# Density of states near the Fermi level and Fermi velocity of crystals that contain silicon

With PW91 in FLEUR MaX-R8.1, the density of states near the Fermi level and Fermi velocity were calculated for 7 crystals that contain silicon. The results are listed in the table. Relaxation of the structures was done beforehand, with PBEsol. The mean atomic mass is fixed by the formula. It is not obtained from the calculations.

```
crystal           DOS within 0.2 eV of the Fermi level (states/eV per atom)  mean Fermi velocity (×10⁵ m/s)  mean atomic mass (u)
CoSi (CsCl type)                                                      0.867                           2.529                  43.5
ZrVSi2 (P4/mmm)                                                       0.757                           2.943                  49.6
TiVSiGe (Pm)                                                          0.659                           3.370                  49.9
TiMoSi (P3m1)                                                         0.625                           3.164                  57.3
HfNbSi2 (Pmmm)                                                        0.544                           5.303                  81.9
MgCdSi (I-4m2)                                                        0.479                           6.954                  54.9
LaPt2Si (R-3m)                                                        0.446                           6.192                 139.3
```

The density of states near the Fermi level ranges from 0.446 states/eV per atom for LaPt2Si to 0.867 states/eV per atom for CoSi. In most cases, a higher Fermi velocity goes with a lower density of states near the Fermi level. Exceptions may occur. Against this tendency, the density of states near the Fermi level of TiVSiGe (0.659 states/eV per atom) is higher than that of TiMoSi (0.625 states/eV per atom), although TiVSiGe has a higher Fermi velocity (3.370 ×10⁵ m/s against 3.164 ×10⁵ m/s).